Worked example: volume per atom and effective electron mass for crystals that contain tin

Below are 11 crystals that contain tin. Their volume per atom and effective electron mass were computed at the r2SCAN level with VASP.

```
crystal      structure  volume per atom (Å³)  electron mass (mₑ)
CaSnN2            R-3m                  19.3               0.271
ZrSnPb2O6       P4/mmm                  13.9               0.298
BaSrHfSnO6        P2/m                  13.9               0.374
Ba2SnPbS4         P2_1                  30.2               0.384
Cs2SnBr4Cl2     I4/mmm                  35.2               0.474
HfSnTe2Se2          C2                  36.8               0.541
Sn2OF2        P4_2/nmc                  17.2               0.544
ZrSi2SnSO7          Cm                  12.7               0.580
Rb3KSn2I12          P1                  44.1               0.607
Cu2WSnO6           R-3                  11.0               0.942
SnTe          P6_3/mmc                  40.4               1.152
```

Sorting by the volume per atom does not put the effective electron mass in any clear order. The two quantities appear unrelated here. Look at the column for the effective electron mass. Its largest entry, 1.152 mₑ, is that of SnTe. Its smallest entry, 0.271 mₑ, is that of CaSnN2.